**Work function and density of states near the Fermi level for a set of films that contain ruthenium**

We report the work function and density of states near the Fermi level of 6 films that contain ruthenium, calculated at the BLYP level with SIESTA. Crystal structures were relaxed beforehand with PBE.

```
crystal          crystal structure                     film  work function (eV)  DOS within 0.2 eV of the Fermi level (states/eV per atom)
FeCo2Ni2Ru(001)                  –  12 Å, Ru at the surface                 4.7                                                      1.285
PtRu2(010)                    Immm                    3.8 Å                 4.7                                                      1.818
Ni2PtRu(100)                     –   9 Å, Ru at the surface                 4.6                                                      1.695
NiRu(101)                   P4/mmm                    4.2 Å                 4.5                                                      1.428
GaRu3(0001)               P6_3/mmc                    6.5 Å                 4.3                                                      1.268
Zr3Ru2WSi3(010)               Amm2                   11.9 Å                 3.2                                                      0.642
```

Across the set, density of states near the Fermi level spans 0.642 states/eV per atom (Zr3Ru2WSi3(010)) to 1.818 states/eV per atom (PtRu2(010)). A larger work function mostly goes with a higher density of states near the Fermi level, though not in every case. Compared with Ni2PtRu(100), FeCo2Ni2Ru(001) has a larger work function (4.7 eV versus 4.6 eV) and yet a lower density of states near the Fermi level (1.285 states/eV per atom versus 1.695 states/eV per atom).